# Films with (001) faces and their minimum direct gap and electron affinity

Below are 8 films with (001) faces. For each, the minimum direct gap and electron affinity are given. The values come from r2SCAN calculations in GPAW. The crystal structures were relaxed beforehand with a different method, PBE.

| crystal | crystal structure | film | minimum direct gap (eV) | electron affinity (eV) |
|---|---|---|---|---|
| AgBr(001) | rock salt | 11.7 Å | 2.61 | 4.294 |
| GeSn(001) | Pmma | 6.3 Å, H-capped | 0.83 | 4.291 |
| Rb5H4Cl(001) | I4/mmm | 9.3 Å | 3.13 | 0.567 |
| MgCdS2(001) | – | 10 Å, Cd at the surface | 2.53 | 4.227 |
| KF(001) | rock salt | 10.8 Å | 5.94 | 0.402 |
| NaBr(001) | rock salt | 6.0 Å | 5.12 | 1.748 |
| Ge(001) | diamond | 14.4 Å, H-capped | 0.87 | 3.868 |
| HfCdO3(001) | C2/m | 21.2 Å | 3.02 | 3.386 |

In most cases a larger electron affinity goes with a smaller minimum direct gap. This is a tendency, not a law. Not every pair fits. For AgBr(001) the electron affinity is 4.294 eV and the minimum direct gap is 2.61 eV. For Ge(001) they are 3.868 eV and 0.87 eV. The minimum direct gap of AgBr(001) is larger, although its electron affinity is larger. The electron affinity is largest for AgBr(001), 4.294 eV, and smallest for KF(001), 0.402 eV.